We calculated the elastic constant C44, transverse speed of sound and lattice parameter a of 12 crystals with the cubic perovskite structure with PBE, using VASP. The table shows the results.

| crystal | C44 (GPa) | transverse speed of sound (km/s) | a (Å) |
|---|---|---|---|
| CaSiO3 | 203.6 | 6.037 | 3.61 |
| AlBiO3 | 135.4 | 3.656 | 3.79 |
| KNiF3 | 32.9 | 3.080 | 4.08 |
| SnPbO3 | 75.8 | 3.003 | 4.13 |
| TaHgO3 | 45.5 | 2.501 | 4.04 |
| MoPbO3 | 34.0 | 2.322 | 4.02 |
| KPdF3 | 13.1 | 2.163 | 4.30 |
| LaTlO3 | 21.7 | 2.118 | 4.31 |
| CsCuCl3 | 22.4 | 2.097 | 4.99 |
| KPbCl3 | 3.5 | 1.602 | 5.69 |
| KHgCl3 | 6.6 | 1.524 | 5.34 |
| TlHgCl3 | 6.6 | 1.244 | 5.33 |

CaSiO3 has the highest transverse speed of sound in the table, 6.037 km/s, and TlHgCl3 has the lowest, 1.244 km/s. As a tendency, the lattice parameter a decreases as the transverse speed of sound increases, so crystals with a higher transverse speed of sound mostly show a smaller lattice parameter a. KNiF3 and MoPbO3 break the pattern. The transverse speed of sound is 3.080 km/s for KNiF3 and 2.322 km/s for MoPbO3, yet the lattice parameter a of KNiF3, 4.08 Å, is larger than the 4.02 Å of MoPbO3.